In this example, VASP 6.6.1 and PBEsol were used to calculate the longitudinal speed of sound, bulk modulus and Debye temperature for 16 crystals of space group P4/mmm, and the results are collected in the table below.

```
crystal    longitudinal speed of sound (km/s)  bulk modulus (GPa)  elastic Debye temperature (K)
BaCaZr2O6                               7.059              163.45                         519.18
VPt                                     5.698              271.22                         450.16
RhW                                     5.789              323.30                         438.65
Li5HfAs2N                               5.357               69.35                         438.08
FeNiPd2                                 5.517              203.13                         409.27
TiTaRu2                                 5.433              253.29                         348.93
CaPbF4                                  4.550               80.77                         309.46
Hf2AlCu                                 4.317              127.52                         293.44
YScAg2                                  4.210               81.96                         250.78
Na2IF                                   3.403               21.24                         215.10
NiAu2Sn                                 3.541              148.52                         173.38
RbKBr2                                  2.806               14.64                         152.62
KLiI2                                   2.741               15.48                         152.44
CsKBr2                                  2.603               13.61                         134.34
CsSnI2Br                                2.643               19.32                         132.10
CdPb                                    2.491               51.10                         108.58
```

As a general pattern, the longitudinal speed of sound tends to be higher where the Debye temperature is higher. Some crystals may not follow it. Exceptions do occur, such as VPt compared with RhW. With 450.16 K against 438.65 K, VPt has the higher Debye temperature, but its longitudinal speed of sound (5.698 km/s) is lower than that of RhW (5.789 km/s). Looking down the column, BaCaZr2O6 has the highest longitudinal speed of sound in the table (7.059 km/s), while CdPb has the lowest (2.491 km/s).